Collected below are 9 films with (100) faces and their electron affinity, minimum direct gap and ionisation energy, each value the result of a PBEsol+D3 calculation in GPAW. Before these calculations, the crystal structures had been relaxed with r2SCAN.

| crystal | crystal structure | film | electron affinity (eV) | minimum direct gap (eV) | ionisation energy (eV) |
|---|---|---|---|---|---|
| SiGeO4(100) | Cmmm | 15.2 Å | 5.12 | 2.9 | 8.0 |
| Ga5As3P2(100) | Imm2 | 5.9 Å | 4.91 | 0.6 | 5.2 |
| Ga2O3(100) | C2/m | 17.9 Å | 4.84 | 2.2 | 7.0 |
| AlGa4As4P(100) | Imm2 | 6.0 Å | 4.83 | 0.6 | 5.2 |
| Cd5SeS4(100) | Imm2 | 8.3 Å | 4.41 | 1.6 | 6.0 |
| SiC(100) | Pmma | 9.0 Å | 4.16 | 0.2 | 4.3 |
| Mg5Te3Se2(100) | C2/m | 4.6 Å | 3.95 | 1.7 | 5.4 |
| AlGa4Sb5(100) | Imm2 | 4.3 Å | 3.89 | 1.3 | 4.9 |
| Ga2InSbAs2(100) | Imm2 | 4.2 Å | 3.62 | 1.5 | 5.0 |

SiGeO4(100) tops the list for ionisation energy with 8.0 eV, while SiC(100) comes last with 4.3 eV. Where the ionisation energy is higher, the minimum direct gap is mostly larger too. The tendency has exceptions, among them Ga5As3P2(100) and AlGa4Sb5(100). Although the ionisation energy of Ga5As3P2(100) is higher, at 5.2 eV against 4.9 eV, its minimum direct gap is smaller: 0.6 eV against 1.3 eV.